Values of maximum atomic spin moment and formation energy calculated for crystals of space group Pbcm

Calculations with PBE, carried out in VASP, provided the maximum atomic spin moment and formation energy of the 15 crystals of space group Pbcm given in the table.

```
crystal    max. spin moment of an atom (μB)  formation energy (eV/atom)
MnFeCoSn2                              3.65                       0.181
RbKVSb                                 2.66                       0.128
MnFe2Ge2                               3.42                      -0.022
Sr3Cr2Ge2                              3.64                      -0.045
HfFeSb3                                1.27                      -0.154
TaCo2Ge2                               0.00                      -0.219
Y3Mn2Sn2                               3.08                      -0.334
LaVBi3                                 1.73                      -0.347
FeCoB2                                 1.06                      -0.361
CaVPt                                  1.20                      -0.372
HfV2SiGe                               0.00                      -0.472
VFeCoSi2                               1.03                      -0.475
La3Ga2Ni2                              0.00                      -0.518
HfCo2SiGe                              0.00                      -0.571
HfMn2Si2                               1.93                      -0.608
```

The formation energies and maximum atomic spin moments in the table are broadly correlated: crystals with a higher formation energy mostly show a larger maximum atomic spin moment. Counter to this tendency, the maximum atomic spin moment of TaCo2Ge2 (0.00 μB) is smaller than that of HfMn2Si2 (1.93 μB), even though the formation energy of TaCo2Ge2 is higher (-0.219 eV/atom vs -0.608 eV/atom). When the crystals are divided according to whether they contain silicon, the mean formation energy is -0.531 eV/atom for the 4 that do and -0.188 eV/atom for those that do not. Of the crystals listed, MnFeCoSn2 has the highest formation energy (0.181 eV/atom) and HfMn2Si2 the lowest formation energy (-0.608 eV/atom).